The following table holds calculated minimum direct gap and electron affinity for 11 films with (100) faces. We run all calculations with revPBE in SIESTA 5.4.2. A relaxation with PBE provides the crystal structures for these calculations.

```json
[
  {"crystal": "Ga5Sb4As(100)", "crystal structure": "I-4m2", "film": "8.7 Å", "minimum direct gap (eV)": 0.570, "electron affinity (eV)": 3.813},
  {"crystal": "Al4GaAs2P3(100)", "crystal structure": "Imm2", "film": "5.9 Å", "minimum direct gap (eV)": 0.605, "electron affinity (eV)": 4.858},
  {"crystal": "TaVO5(100)", "crystal structure": "Pmn2_1", "film": "9.4 Å", "minimum direct gap (eV)": 1.662, "electron affinity (eV)": 4.635},
  {"crystal": "ZnSiO3(100)", "crystal structure": "C2/m", "film": "10.0 Å", "minimum direct gap (eV)": 1.740, "electron affinity (eV)": 4.535},
  {"crystal": "AlGaO3(100)", "crystal structure": "C2/m", "film": "10.4 Å", "minimum direct gap (eV)": 2.593, "electron affinity (eV)": 4.224},
  {"crystal": "Zn2CdSeS2(100)", "crystal structure": "Imm2", "film": "4.0 Å", "minimum direct gap (eV)": 2.764, "electron affinity (eV)": 2.876},
  {"crystal": "NbAlO4(100)", "crystal structure": "C2/m", "film": "11.7 Å", "minimum direct gap (eV)": 3.265, "electron affinity (eV)": 4.230},
  {"crystal": "SrZrTiPbO6(100)", "crystal structure": "I-4", "film": "5.7 Å", "minimum direct gap (eV)": 3.322, "electron affinity (eV)": 1.314},
  {"crystal": "HfO2(100)", "crystal structure": "P4_2/nmc", "film": "9.0 Å", "minimum direct gap (eV)": 3.421, "electron affinity (eV)": 1.522},
  {"crystal": "ZrO2(100)", "crystal structure": "Pca2_1", "film": "8.0 Å", "minimum direct gap (eV)": 3.716, "electron affinity (eV)": 3.023},
  {"crystal": "ZrHfO4(100)", "crystal structure": "I-4m2", "film": "6.0 Å", "minimum direct gap (eV)": 3.882, "electron affinity (eV)": 2.616}
]
```

Most crystals that have a larger minimum direct gap show a smaller electron affinity. Compare ZnSiO3(100) with Ga5Sb4As(100): ZnSiO3(100) has the larger minimum direct gap, 1.740 eV against 0.570 eV, while its electron affinity of 4.535 eV is larger than the 3.813 eV of Ga5Sb4As(100). We see the same break for ZrO2(100) compared with SrZrTiPbO6(100). The minimum direct gap of ZrO2(100) is larger, at 3.716 eV against 3.322 eV for SrZrTiPbO6(100), while its electron affinity is larger, at 3.023 eV against 1.314 eV. The minimum direct gap of NbAlO4(100) (3.265 eV) is close to that of SrZrTiPbO6(100) (3.322 eV), while their electron affinities differ clearly: 4.230 eV against 1.314 eV.